Computed values of mean nearest-neighbour distance, density and maximum atomic spin moment for crystals that contain indium

Calculations with r2SCAN in VASP gave the mean nearest-neighbour distance, density and maximum atomic spin moment of 18 crystals that contain indium, which are collected in this table.

```
crystal                    mean nearest-neighbour distance (Å)  density (g/cm³)  max. spin moment of an atom (μB)
In2Os2O7 (Fd-3m)                                         2.048              9.4                              1.62
GdInN2 (R-3m)                                            2.401              8.9                              6.75
Eu2InHg (Heusler)                                        3.376              8.7                              6.52
GdIn (CsCl type)                                         3.282              8.3                              6.97
GdInO3 (P3m1)                                            2.238              8.0                              6.75
In2NiO4 (I4/mmm)                                         1.971              7.3                              1.45
AlInFe4B4 (Cmmm)                                         2.021              7.0                              1.62
In3WMo2O12 (C2/m)                                        1.981              6.9                              0.87
AlIn2RuO6 (R-3)                                          1.962              6.9                              0.82
InFeO3 (cubic perovskite)                                2.044              6.7                              3.20
VIn3O6 (R3)                                              2.067              6.7                              1.84
In2NiO4 (spinel)                                         2.056              6.6                              1.65
Mn2AlGaIn2 (P4mm)                                        2.683              6.5                              3.57
InFeO3 (R3c)                                             1.978              6.3                              4.14
InMoO4 (Cmmm)                                            1.980              6.3                              0.91
VInO3 (R3c)                                              2.019              6.3                              1.86
SrCrInO4 (I4mm)                                          2.024              6.1                              2.75
Sc2Al3InCu3O12 (Cm)                                      1.918              4.9                              0.66
```

Where the maximum atomic spin moment was larger, the mean nearest-neighbour distance was usually larger too. InFeO3 (R3c) and In2Os2O7 went against this. With a maximum atomic spin moment of 4.14 μB, InFeO3 (R3c) exceeded In2Os2O7, at 1.62 μB, yet the mean nearest-neighbour distance of InFeO3 (R3c) was 1.978 Å and thus smaller than the 2.048 Å of In2Os2O7. Of the crystals in the table, 3 contain gadolinium. Their maximum atomic spin moment averaged 6.82 μB, whereas the others averaged 2.23 μB. No crystal in the table had a maximum atomic spin moment above that of GdIn, which was 6.97 μB, or below that of Sc2Al3InCu3O12, which was 0.66 μB.